The table below lists the defect formation energy and density of states near the Fermi level of 11 silicon vacancies, calculated with r2SCAN in GPAW.

| crystal | crystal structure | defect | defect formation energy (eV) | DOS within 0.4 eV of the Fermi level (states/eV per atom) |
|---|---|---|---|---|
| Si4GeC3 | Amm2 | Si vacancy (next to 3 C), cell of 31 atoms | -0.6 | 0.070 |
| Si3C | P3m1 | Si vacancy (site 8 of 9), cell of 35 atoms | 0.1 | 0.140 |
| ZrSi2 | Cmcm | Si vacancy (next to 2 Si and 6 Zr), cell of 29 atoms | 1.0 | 0.240 |
| HfTiTa2Si8 | Pm | Si vacancy (site 5 of 8), cell of 23 atoms | -0.5 | 0.283 |
| TiTaSi4 | P2_1/m | Si vacancy (site 4 of 4), cell of 23 atoms | 0.3 | 0.297 |
| YAlSi | Cmcm | Si vacancy, cell of 35 atoms | 1.6 | 0.305 |
| Hf3TaSi8 | C222 | Si vacancy (next to 4 Hf, 9 Si and 1 Ta), cell of 23 atoms | 2.1 | 0.328 |
| Co3NiSi8 | Pm-3m | Si vacancy, cell of 23 atoms | 2.5 | 0.345 |
| W2MoSi5Ge | Cm | Si vacancy (next to 3 Ge, 1 Mo, 2 Si and 4 W), cell of 26 atoms | 2.3 | 0.357 |
| Ti3IrSi4 | Pm | Si vacancy (site 2 of 4), cell of 31 atoms | 1.1 | 0.529 |
| Ti4Si3Ge | Fmmm | Si vacancy (next to 2 Ge, 2 Si and 8 Ti), cell of 31 atoms | 1.9 | 0.641 |

Of all the crystals listed, the Si vacancy in Ti4Si3Ge comes out with the highest density of states near the Fermi level (0.641 states/eV per atom), while the Si vacancy in Si4GeC3 has the lowest (0.070 states/eV per atom). As a rule, the defect formation energy and the density of states near the Fermi level go up together here, though not in every case. The Si vacancy in Hf3TaSi8 does not fit this tendency. Its defect formation energy is higher than that of the Si vacancy in Ti3IrSi4 (2.1 eV against 1.1 eV), yet its density of states near the Fermi level is lower (0.328 states/eV per atom against 0.529 states/eV per atom). Likewise, the Si vacancy in Co3NiSi8 does not follow the pattern relative to the Si vacancy in Ti4Si3Ge. Its defect formation energy is higher (2.5 eV, compared with 1.9 eV for the Si vacancy in Ti4Si3Ge), and yet its density of states near the Fermi level of 0.345 states/eV per atom is lower than the value of 0.641 states/eV per atom for the Si vacancy in Ti4Si3Ge. Averaged over the 4 crystals that contain titanium, the density of states near the Fermi level is 0.438 states/eV per atom. For the rest it is 0.255 states/eV per atom. Each defect is neutral, and its energy is taken relative to the pure elements, with which atoms are exchanged.